The table below lists the density, bulk modulus and volume per atom of 15 crystals that contain titanium, which we calculate with PBE in the unnamed plane-wave code.

```
crystal,structure,density (g/cm³),bulk modulus (GPa),volume per atom (Å³)
Ti2N2O,Cmc2_1,2.785,101.55,16.66
Ba2TiPbO6,P4mm,6.964,102.90,14.92
CaTiSO2,P3m1,3.547,112.38,14.23
Ti3Ag,Cu3Au type,6.071,113.00,17.19
ZrTiSi2,Pmn2_1,4.956,143.25,16.36
Ti3CoPd2Ge3,Amm2,7.703,154.68,15.17
TiNi,CsCl type,6.484,159.94,13.64
BaSrTi2O6,Fm-3m,5.489,166.68,12.60
Ti2NiPdSi2,P2_1/m,6.231,169.44,14.08
PbTiO3,cubic perovskite,8.064,173.18,12.48
TiWO4,I-4m2,7.307,176.90,11.20
Ti2NiIrSi2,P2_1/m,7.979,188.47,13.97
Ti2NbRu4Mo,Pmmm,9.536,234.24,14.99
ZrTi5N6,C2/m,5.720,267.53,10.03
TiTaN2,P-3m1,10.219,288.40,10.43
```

The density ranges from 2.785 g/cm³ for Ti2N2O to 10.219 g/cm³ for TiTaN2. In most cases, a higher bulk modulus goes together with a higher density. The tendency does not hold for ZrTi5N6 and Ti3CoPd2Ge3. With 267.53 GPa against 154.68 GPa, ZrTi5N6 has the higher bulk modulus, yet its density (5.720 g/cm³) is lower than that of Ti3CoPd2Ge3 (7.703 g/cm³). The tendency also fails for BaSrTi2O6 and Ba2TiPbO6. BaSrTi2O6 reaches a higher bulk modulus than Ba2TiPbO6, 166.68 GPa against 102.90 GPa, and still ends up with a lower density: 5.489 g/cm³ compared with 6.964 g/cm³. Ti2N2O and Ba2TiPbO6 show that a similar bulk modulus (101.55 GPa and 102.90 GPa) can go with clearly different densities (2.785 g/cm³ and 6.964 g/cm³). PBE typically overestimates volumes slightly, so the densities it gives are slightly too low. Calculations of this kind do not show whether all of these crystals can be made, and some of them exist only on paper.